In this exercise we look at 8 crystals of space group I4mm that contain oxygen. For each one, the lattice parameter a and band gap were calculated with optB88-vdW, using SIESTA.

| crystal | a (Å) | band gap (eV) |
|---|---|---|
| CdCu2SnO4 | 5.598 | 0.00 |
| Ba3VRhO7 | 4.035 | 0.00 |
| Ba3NbRhO7 | 4.104 | 0.00 |
| Ba3TaRhO7 | 4.090 | 0.00 |
| Ba3RhSbO7 | 4.146 | 0.00 |
| ZrWO5 | 5.358 | 1.32 |
| ZnPb3O4 | 5.793 | 1.71 |
| BaSrTi2O6 | 5.615 | 1.80 |

If we sort by lattice parameter a, ZnPb3O4 comes out on top with 5.793 Å and Ba3VRhO7 ends up last with 4.035 Å. Comparing the columns, crystals with a larger band gap mostly have a larger lattice parameter a as well. A departure from this is found for ZrWO5 and CdCu2SnO4. Although the band gap of ZrWO5 is larger (1.32 eV versus 0.00 eV), its lattice parameter a is smaller (5.358 Å versus 5.598 Å). Splitting the table helps here. The 4 crystals that contain rhodium average 4.094 Å in lattice parameter a, while the rest average 5.591 Å.